This screening covers 11 films that contain rubidium. For each crystal, the band gap and ionisation energy were computed at the PBE0@PBE level using GPAW 26.7.0. The geometries used here come from an earlier relaxation with PBEsol.

```json
[
  {"crystal": "RbYCdAs2(010)", "crystal structure": "Cmc2_1", "film": "7.5 Å", "band gap (eV)": 1.718, "ionisation energy (eV)": 4.1},
  {"crystal": "Rb4PdPtC4(11-20)", "crystal structure": "P-3m1", "film": "5.3 Å", "band gap (eV)": 2.116, "ionisation energy (eV)": 2.5},
  {"crystal": "Rb2S(010)", "crystal structure": "Pnma", "film": "5.0 Å", "band gap (eV)": 2.649, "ionisation energy (eV)": 3.3},
  {"crystal": "Rb2LiRhCl6(10-10)", "crystal structure": "P-3m1", "film": "17.9 Å", "band gap (eV)": 4.132, "ionisation energy (eV)": 6.8},
  {"crystal": "RbPC2N2(100)", "crystal structure": "–", "film": "9 Å, P at the surface", "band gap (eV)": 4.533, "ionisation energy (eV)": 6.1},
  {"crystal": "Rb4HCl3(110)", "crystal structure": "P4/mmm", "film": "12.9 Å", "band gap (eV)": 4.537, "ionisation energy (eV)": 5.0},
  {"crystal": "RbBr(110)", "crystal structure": "CsCl type", "film": "17.3 Å", "band gap (eV)": 5.633, "ionisation energy (eV)": 6.5},
  {"crystal": "Rb2K3Cl5(010)", "crystal structure": "C2/m", "film": "8.0 Å", "band gap (eV)": 6.166, "ionisation energy (eV)": 6.9},
  {"crystal": "RbC2N3(100)", "crystal structure": "–", "film": "9 Å, N at the surface", "band gap (eV)": 6.399, "ionisation energy (eV)": 7.4},
  {"crystal": "RbCl(001)", "crystal structure": "rock salt", "film": "13.1 Å", "band gap (eV)": 6.811, "ionisation energy (eV)": 7.5},
  {"crystal": "RbSO2F(001)", "crystal structure": "P2_1/m", "film": "6.8 Å", "band gap (eV)": 6.862, "ionisation energy (eV)": 7.8}
]
```

The band gap of RbSO2F(001) is the largest in this set, at 6.862 eV. At the other end, RbYCdAs2(010) has a band gap of 1.718 eV. There is a tendency for band gap and ionisation energy to move in the same direction. Crystals with a larger band gap mostly show a higher ionisation energy. An example against the trend is Rb4HCl3(110). Its band gap of 4.537 eV exceeds the 4.132 eV of Rb2LiRhCl6(10-10). Its ionisation energy of 5.0 eV is nonetheless lower than that of Rb2LiRhCl6(10-10), which is 6.8 eV.